**A look at the maximum zone-centre phonon frequency without LO shift, shear modulus, longitudinal speed of sound and bulk modulus of crystals of space group Cm that contain carbon**

For this comparison I took 13 crystals of space group Cm that contain carbon and calculated their maximum zone-centre phonon frequency without LO shift, shear modulus, longitudinal speed of sound and bulk modulus with MACE-MPA-0, using MACE.

```
crystal      max. phonon at Γ, no LO shift (cm⁻¹)  shear modulus (GPa)  longitudinal speed of sound (km/s)  bulk modulus (GPa)
GePb3C2                                    416.18                   16                                 3.0               55.83
Ge7C                                       458.83                   33                                 4.6               70.91
Si5Ge3C2                                   553.85                   36                                 6.0               91.28
ZrSi3Ge2C2                                 689.11                   39                                 5.6               99.30
HfSi3Ge2C2                                 696.65                   43                                 5.2              105.69
Ta3Si4Ge2C5                                673.06                   68                                 5.3              131.99
SiGe2C3                                    795.26                   65                                 6.9              139.94
Ti5GeSnC5                                  686.82                   85                                 7.1              177.73
TaNb2VC2                                   581.88                   79                                 6.0              229.56
Ta7WSi2C6                                  615.28                  101                                 5.6              267.48
Zr2Hf4CN5                                  526.28                  151                                 6.4              267.84
Zr4Hf2C3N3                                 610.35                  183                                 7.6              268.09
TaNbC2                                     511.35                   84                                 6.4              312.57
```

TaNbC2 has the highest bulk modulus here (312.57 GPa), while GePb3C2 sits at the other end with 55.83 GPa. Crystals with a higher bulk modulus mostly turn out to have a higher shear modulus as well.

The rule does not hold for TaNbC2 compared with Ta7WSi2C6. Its bulk modulus is higher (312.57 GPa versus 267.48 GPa), but its shear modulus is lower (84 GPa versus 101 GPa). Ta7WSi2C6 and Zr4Hf2C3N3 have almost the same bulk modulus, 267.48 GPa and 268.09 GPa, but clearly different shear moduli: 101 GPa and 183 GPa.